# Results for crystals that contain cobalt: calculated maximum atomic spin moment and density of states near the Fermi level

Listed below are the maximum atomic spin moment and density of states near the Fermi level of 10 crystals that contain cobalt, as obtained from calculations at the PBE level with SIESTA. Prior to these calculations, all structures were relaxed with LDA.

```
crystal              max. spin moment of an atom (μB)  DOS within 0.2 eV of the Fermi level (states/eV per atom)
Mn2FeCo (Pmmm)                                   2.32                                                       1.19
GaInCo4 (P-6m2)                                  1.34                                                       1.67
FeCoC2O6 (R-3)                                   3.72                                                       0.74
TaCo4Ni2Mo (Amm2)                                0.23                                                       0.80
InTlCo4 (P-6m2)                                  1.47                                                       1.78
La2Co3AuSi4 (P-4m2)                              1.05                                                       0.67
Mn2Co4SiSb (R-3m)                                3.04                                                       0.50
Fe3CoNiPt (P4mm)                                 2.86                                                       0.93
AlCo6Mo (P4/mmm)                                 0.50                                                       1.16
Fe2CoNi (Pmmm)                                   2.28                                                       1.16
```

The highest density of states near the Fermi level in the table belongs to InTlCo4, with 1.78 states/eV per atom. At the other end of the range lies Mn2Co4SiSb, with 0.50 states/eV per atom. For the crystals listed, density of states near the Fermi level and maximum atomic spin moment appear to be unrelated, at least in any clear way.